## Calculated minimum direct gaps for crystals that contain oxygen

Below are calculated values of the minimum direct gaps for 12 crystals that contain oxygen, obtained with LDA in FLEUR. The geometries used here come from earlier relaxations with HSE06. The mean atomic mass listed in the table is taken from the formula rather than from the calculations.

```
crystal    structure  minimum direct gap (eV)  mean atomic mass (u)
PbTiO3          P4mm                    2.867                    61
BaPb3O4         I4mm                    2.303                   103
Ba3SnO4         Amm2                    2.340                    74
Li3BiO4        I-43m                    1.356                    37
SrSc2ZrO6     P4/mmm                    1.391                    36
LaBiO4          C2/c                    1.201                    69
ZrO2        P4_2/nmc                    4.077                    41
TiZnO3        I4/mcm                    1.529                    32
GaCuO2          R-3m                    1.677                    41
BaSrPb2O6       Imm2                    0.362                    74
CaO        rock salt                    3.852                    28
ZrTiO4         I-4m2                    2.496                    34
```

Sorting the crystals by minimum direct gap gives no clear ordering of the mean atomic mass. Of all the crystals listed, ZrO2 has the largest minimum direct gap (4.077 eV) and BaSrPb2O6 the smallest (0.362 eV).